The table lists the distance to the site's neighbours and maximum gap near the Fermi level of 14 point defects in crystals that contain carbon. We calculate all values with PBEsol in the unnamed code.

```
crystal  crystal structure                      defect  mean distance to neighbours (Å)  max. gap near the Fermi level (eV)
AgBC4N4              P-43m  Zn-doped, cell of 40 atoms                            1.972                                3.97
C                  diamond                     6.25% N                            1.603                                2.39
MgCN2                 R-3m  In-doped, cell of 64 atoms                            2.372                                2.21
CsAgC2            P4_2/mmc  As-doped, cell of 32 atoms                            1.734                                1.73
GeC                   P3m1   B-doped, cell of 40 atoms                            2.007                                1.47
CN                    Pnnm  As-doped, cell of 32 atoms                            1.819                                1.37
TiSiC2                 R3m  In-doped, cell of 28 atoms                            2.219                                1.26
Ge2SnC3                 Cc   B-doped, cell of 36 atoms                            2.084                                1.22
SiC            zinc blende   O-doped, cell of 54 atoms                            2.007                                1.20
ZrSiC2                 R3m  Al-doped, cell of 28 atoms                            2.107                                1.10
HfSiC2                P3m1  Al-doped, cell of 72 atoms                            2.087                                1.03
Si4SnC5                R3m  Bi-doped, cell of 40 atoms                            2.174                                0.93
Si3C5                P-43m  Ge-doped, cell of 64 atoms                            1.921                                0.63
VGaC2                   Cm                       20% W                            1.975                                0.31
```

Zn-doped AgBC4N4 has the largest maximum gap near the Fermi level in the table (3.97 eV), and VGaC2 with 20% W has the smallest maximum gap near the Fermi level (0.31 eV). The maximum gap near the Fermi level does not follow the distance to the site's neighbours in any clear way here.

The distance to the site's neighbours is almost the same for Zn-doped AgBC4N4 (1.972 Å) and VGaC2 with 20% W (1.975 Å). Their maximum gaps near the Fermi level, 3.97 eV and 0.31 eV, are clearly different. If we split the table, the 3 crystals that contain nitrogen reach a mean maximum gap near the Fermi level of 2.52 eV, and the rest reach 1.21 eV.